Survey of films that contain oxygen with respect to ionisation energy, electron affinity and band gap

The following table contains 9 films that contain oxygen. For each, the ionisation energy, electron affinity and band gap were computed with PBE0@PBE in GPAW 26.7.0. The geometries were taken from an earlier relaxation carried out with PBE.

| crystal | crystal structure | film | ionisation energy (eV) | electron affinity (eV) | band gap (eV) |
|---|---|---|---|---|---|
| NbBO4(110) | I4_1/amd | 8.9 Å | 9.490 | 4.1 | 5.4 |
| SiGeO4(010) | Cmmm | 9.3 Å | 9.313 | 4.8 | 4.5 |
| YTaO4(010) | C2/c | 16.6 Å | 8.745 | 2.5 | 6.2 |
| Al2O3(110) | C2/m | 8.6 Å | 8.217 | 2.5 | 5.7 |
| TaNbO5(010) | Cm | 7.7 Å | 8.098 | 3.0 | 5.1 |
| NaSbO3(10-11) | R-3 | 18.0 Å | 8.092 | 3.9 | 4.2 |
| Li3Zn2SbO6(010) | C2/m | 9.2 Å | 7.532 | 2.7 | 4.8 |
| MgZnO2(11-20) | R-3m | 6.1 Å | 6.697 | 3.2 | 3.5 |
| La2SO2(11-20) | P-3m1 | 6.1 Å | 5.094 | 1.0 | 4.1 |

Of the crystals in the table, YTaO4(010) has the largest band gap at 6.2 eV, and MgZnO2(11-20) the smallest at 3.5 eV. There is a general tendency for the band gap to be larger in crystals with a higher ionisation energy. Not every pair follows the trend, however. NbBO4(110) has a higher ionisation energy than YTaO4(010), with 9.490 eV compared with 8.745 eV, but its band gap of 5.4 eV is smaller than the 6.2 eV of YTaO4(010). Al2O3(110) and NaSbO3(10-11) differ little in ionisation energy, with 8.217 eV and 8.092 eV respectively, but considerably in band gap, with 5.7 eV and 4.2 eV.